# Films that contain oxygen: surface energy, work function and density of states near the Fermi level

Using GPAW with r2SCAN, we calculated the surface energy, work function and density of states near the Fermi level of 7 films that contain oxygen. The table summarises these values.

```json
[
  {"crystal": "IrRuO4(010)", "crystal structure": "Cmmm", "film": "12.6 Å", "surface energy (J/m²)": 1.54, "work function (eV)": 6.08, "DOS within 0.2 eV of the Fermi level (states/eV per atom)": 0.54},
  {"crystal": "TiWO4(100)", "crystal structure": "Pmn2_1", "film": "8.5 Å", "surface energy (J/m²)": 1.30, "work function (eV)": 3.35, "DOS within 0.2 eV of the Fermi level (states/eV per atom)": 0.34},
  {"crystal": "Ag2O(11-20)", "crystal structure": "CdI2 type", "film": "7.7 Å", "surface energy (J/m²)": 1.07, "work function (eV)": 5.14, "DOS within 0.2 eV of the Fermi level (states/eV per atom)": 0.80},
  {"crystal": "YWO4(010)", "crystal structure": "Cmmm", "film": "13.8 Å", "surface energy (J/m²)": 0.72, "work function (eV)": 3.82, "DOS within 0.2 eV of the Fermi level (states/eV per atom)": 0.47},
  {"crystal": "TiNbO4(100)", "crystal structure": "Cmmm", "film": "6.6 Å", "surface energy (J/m²)": 0.67, "work function (eV)": 4.64, "DOS within 0.2 eV of the Fermi level (states/eV per atom)": 0.41},
  {"crystal": "BaRu2O6(11-20)", "crystal structure": "P-31m", "film": "10.6 Å", "surface energy (J/m²)": 0.54, "work function (eV)": 5.03, "DOS within 0.2 eV of the Fermi level (states/eV per atom)": 0.49},
  {"crystal": "MoO2(001)", "crystal structure": "Fd-3m", "film": "6.1 Å", "surface energy (J/m²)": 0.27, "work function (eV)": 5.11, "DOS within 0.2 eV of the Fermi level (states/eV per atom)": 0.35}
]
```

Among these crystals, IrRuO4(010) has the largest work function, at 6.08 eV, and TiWO4(100) the smallest work function, at 3.35 eV. There is a general tendency for the density of states near the Fermi level to be higher in crystals whose work function is larger. Not every pair follows this. Although MoO2(001) has a larger work function than YWO4(010) (5.11 eV against 3.82 eV), its density of states near the Fermi level is lower (0.35 states/eV per atom against 0.47 states/eV per atom). Although Ag2O(11-20) and MoO2(001) share nearly the same work function, 5.14 eV and 5.11 eV, they differ clearly in density of states near the Fermi level, which is 0.80 states/eV per atom for Ag2O(11-20) and 0.35 states/eV per atom for MoO2(001).